Calculated elastic constant C11, elastic constant C33 and elastic constant C13 for crystals of three elements

This entry lists 15 crystals of three elements together with their elastic constant C11, elastic constant C33 and elastic constant C13, which I obtained from PBE+D3 calculations in CP2K.

```
crystal  structure  C11 (GPa)  C33 (GPa)  C13 (GPa)
CsRbH2        R-3m         19         18          5
SnPbBr6         R3         22         21          8
Cs2IBr      P4/mmm         25         24          6
CdHgBr4      P-4m2         33         16         13
ZnSnBr6         R3         43         27          6
Ca4BiAs       I4mm         65         96         16
AlInBi2        R3m         66         71         23
LiSbSe2       R-3m         90         65         24
BiSb3S6        R3m         95         31         17
Al2SbAs        R3m        110        121         30
GaAlAs2     P4/mmm        114        153         42
Sn4SeS7       P3m1        118         26         13
GaInS3         R3c        126        112         43
Al3AsP2       P3m1        149        159         39
LaLuO3        P3m1        212        115         79
```

I see the elastic constant C13 and the elastic constant C11 rising together in most cases: a crystal with a higher elastic constant C13 usually has a higher elastic constant C11. An exception I find is LiSbSe2, whose elastic constant C13 (24 GPa) is higher than that of Sn4SeS7 (13 GPa) while its elastic constant C11 (90 GPa) is lower than that of Sn4SeS7 (118 GPa).

LaLuO3 has the highest elastic constant C11 in the table, 212 GPa, and CsRbH2 the lowest, 19 GPa. Averaged over the 4 crystals that contain bromine, the elastic constant C11 is 31 GPa. For the rest it is 106 GPa.